# Comparing Young's modulus, bulk modulus and Poisson's ratio across crystals of four elements

Below are 20 crystals of four elements. Their Young's modulus, bulk modulus and Poisson's ratio come from calculations with MACE-MPA-0 in MACE. Unlike the other columns, the mean atomic mass is not calculated. It is taken from the formula.

```
crystal       structure  Young's modulus (GPa)  mean atomic mass (u)  bulk modulus (GPa)  Poisson's ratio
TaNb2CN2          P-3m1                  238.7                 67.80              335.72            0.382
SiGe2SnO8            Pm                  318.4                 35.00              212.22            0.250
Hf2VRuO8           Cmm2                  208.4                 53.08              198.06            0.325
AlRuBi2O6        P4/mmm                  136.9                 64.20              182.27            0.375
La3Al2FeO9         Cmmm                  270.2                 44.70              180.18            0.250
Sc2TaNbO8          Immm                  223.2                 40.98              179.83            0.293
MnFeNiPt           P4mm                  210.4                 91.14              178.05            0.303
Ni2Pd3PtSi3        Amm2                  161.6                 79.55              177.74            0.348
Ti2VSi4Ge2         C222                  271.6                 44.92              156.95            0.212
ZrTi2PtSi4           Pm                  141.1                 61.80              146.19            0.339
MgMn2GaNi4         R-3m                  117.8                 54.83              138.34            0.358
Hf4ZnCdO10         Amm2                  131.1                 65.73              134.60            0.338
La2ScInO6            R3                  137.6                 53.36               98.43            0.267
Al3In2As3P2        Imm2                   85.8                 59.73               75.13            0.310
Al2Ag2SO3            C2                   67.7                 43.72               74.33            0.348
Al2GaB3Sb6         P3m1                   71.2                 73.89               66.51            0.322
MgSnSeC             R3m                   45.3                 58.50               53.82            0.360
SnPb5Se2S4         Cmmm                   55.9                120.07               47.87            0.305
Na3AsH6O7            R3                   53.5                 15.41               41.19            0.283
Bi2Sb2Te3Se3         Pm                   18.4                128.12               21.52            0.357
```

- TaNb2CN2 has the highest bulk modulus in the table, at 335.72 GPa. Bi2Sb2Te3Se3 has the lowest bulk modulus, at 21.52 GPa.
- Crystals with a higher Young's modulus mostly have a higher bulk modulus as well. This is a trend, not a strict rule.
- An exception is Ti2VSi4Ge2. Its Young's modulus is higher than that of Hf2VRuO8, at 271.6 GPa against 208.4 GPa. Its bulk modulus is lower, though, at 156.95 GPa against 198.06 GPa.
- Of the crystals in the table, 3 contain selenium. On average, their bulk modulus is 41.07 GPa. For the remaining ones it is 151.51 GPa.